The table below lists mean nearest-neighbour distance, elastic constant C13 and formation energy for 8 crystals that contain copper, all calculated with rVV10 in the unnamed code.

| crystal | mean nearest-neighbour distance (Å) | C13 (GPa) | formation energy (eV/atom) |
|---|---|---|---|
| CuH12C4N20F2 (P4nc) | 1.2194 | 19 | -0.111 |
| CuH12C4N20Cl2 (P4nc) | 1.2413 | 14 | -0.030 |
| CrCu2S4 (P-42m) | 2.1923 | 10 | -0.484 |
| Cu2GeCl6 (R-3) | 2.2616 | 7 | -0.791 |
| Cu2SnCl6 (R-3) | 2.2790 | 9 | -0.890 |
| ZrCu2Cl6 (R-3) | 2.2851 | 9 | -1.374 |
| CoCuSe2 (P-4m2) | 2.4189 | 19 | -0.053 |
| TiCu (NiAs type) | 2.4944 | 88 | 0.336 |

On the whole, crystals with a higher elastic constant C13 also have a higher formation energy, though not every pair follows this. Not every pair follows it. For CuH12C4N20F2 the elastic constant C13 is 19 GPa and for CuH12C4N20Cl2 it is 14 GPa, but the formation energy of CuH12C4N20F2 (-0.111 eV/atom) is lower than that of CuH12C4N20Cl2 (-0.030 eV/atom). Of all crystals in the table, TiCu has the highest elastic constant C13 (88 GPa) and Cu2GeCl6 the lowest elastic constant C13 (7 GPa). Splitting the table: the 4 crystals that contain chlorine average 10 GPa in elastic constant C13, the rest 34 GPa.